Crystals of space group P6_3mc: net spin moment per atom, band gap on the k-point mesh and formation energy

Listed below are 13 crystals of space group P6_3mc together with their net spin moment per atom, band gap on the k-point mesh and formation energy, as calculated in VASP 6.6.1 at the PBE+U level. Gaps under 0.1 eV are given as zero.

```
crystal,net moment per atom (μB),gap on the k-point mesh (eV),formation energy (eV/atom)
KV3F10,0.43,2.56,-3.050
TaCr3Ag2O8,0.64,1.66,-2.043
Mn3SnO8,0.75,1.47,-1.840
MgV3HgO8,0.23,1.31,-2.225
K6NiO4,0.18,1.30,-1.268
Mg2Cr3O8,0.46,0.99,-2.377
Rb6NiO4,0.18,0.99,-1.159
Cs6NiO4,0.18,0.80,-1.135
Na2Cr3SnO8,0.57,0.18,-2.098
LiGdSn,1.18,0.00,-0.647
Na3Gd3IrAs4,1.99,0.00,-0.759
Na3Gd3GaAs4,2.06,0.00,-0.731
Eu2ZnAs2,2.79,0.00,-0.918
```

- The band gap on the k-point mesh and the formation energy tend to move in opposite directions: a larger band gap on the k-point mesh mostly goes with a lower formation energy.
- The trend does not hold for Mn3SnO8 and Mg2Cr3O8. Although the band gap on the k-point mesh of Mn3SnO8 is larger (1.47 eV against 0.99 eV), its formation energy of −1.840 eV/atom is higher than the −2.377 eV/atom of Mg2Cr3O8.
- Down the group, the band gap on the k-point mesh falls steadily: K6NiO4 1.30 eV, Rb6NiO4 0.99 eV, Cs6NiO4 0.80 eV.
- Of the crystals in the table, 3 contain gadolinium. Their band gap on the k-point mesh averages 0.00 eV, against 1.13 eV for the others.